We calculated the density and volume per atom of 9 crystals of space group R-3c that contain phosphorus with PBE, using the unnamed code. The results are shown in the table below. The mean atomic mass in the table comes from the formula of each crystal, not from the calculations.

| crystal | density (g/cm³) | mean atomic mass (u) | volume per atom (Å³) |
|---|---|---|---|
| Cd2P3 | 4.872 | 63.5 | 21.7 |
| Mo3P2 | 7.580 | 70.0 | 15.3 |
| Ga3P2 | 4.409 | 54.2 | 20.4 |
| As3P2 | 4.669 | 57.3 | 20.4 |
| B3P2 | 3.031 | 18.9 | 10.3 |
| Bi3P2 | 8.206 | 137.8 | 27.9 |
| AlP3 | 2.711 | 30.0 | 18.4 |
| Be3P | 2.043 | 14.5 | 11.8 |
| In2P3 | 4.273 | 64.5 | 25.1 |

The volume per atom spans a range from 10.3 Å³ for B3P2 up to 27.9 Å³ for Bi3P2. These are the smallest and largest values in the table. In this table, a higher mean atomic mass mostly comes with a larger volume per atom. We should read this as a tendency, since not every pair of crystals follows it. One exception is given by Mo3P2 and Ga3P2, with values of mean atomic mass of 70.0 u and 54.2 u and values of volume per atom of 15.3 Å³ and 20.4 Å³. Here the crystal with the higher mean atomic mass, Mo3P2, has the smaller volume per atom. It is good to know that volumes from PBE tend to be slightly larger than measured values. As a result, the densities come out slightly too low.